# Crystals of the CsCl type: volume per atom and Young's modulus

Calculations with PBEsol in VASP give the volume per atom and Young's modulus of the 17 crystals of the CsCl type shown in the table.

| crystal | volume per atom (Å³) | Young's modulus (GPa) |
|---|---|---|
| KLi | 44.543 | 6.07 |
| TlAg | 21.730 | 8.47 |
| NaPb | 27.073 | 25.14 |
| MgHg | 20.305 | 39.72 |
| CaMn | 23.616 | 44.74 |
| CaCd | 26.855 | 52.65 |
| CaIn | 27.364 | 57.45 |
| PdSi | 13.789 | 86.76 |
| LuHg | 23.193 | 88.00 |
| LaTe | 29.030 | 89.27 |
| NiCu | 10.843 | 121.64 |
| TiCo | 12.620 | 143.58 |
| TaFe | 13.876 | 200.67 |
| TiTc | 14.417 | 223.99 |
| GaFe | 11.629 | 237.80 |
| FeRu | 12.375 | 278.92 |
| AlRu | 13.181 | 296.38 |

The highest Young's modulus in the table belongs to AlRu, with 296.38 GPa. The lowest belongs to KLi, with 6.07 GPa. The volume per atom and the Young's modulus tend to run in opposite directions: where the volume per atom is larger, the Young's modulus is usually lower.

Compare LaTe and TlAg: the volume per atom is 29.030 Å³ for LaTe and 21.730 Å³ for TlAg, so LaTe has the larger volume per atom. Its Young's modulus, however, is higher: 89.27 GPa against 8.47 GPa. The 3 crystals that contain iron have a mean Young's modulus of 239.13 GPa. The others have a mean of 91.70 GPa. TiCo and FeRu have nearly the same volume per atom, 12.620 Å³ and 12.375 Å³, but clearly different Young's moduli: 143.58 GPa and 278.92 GPa.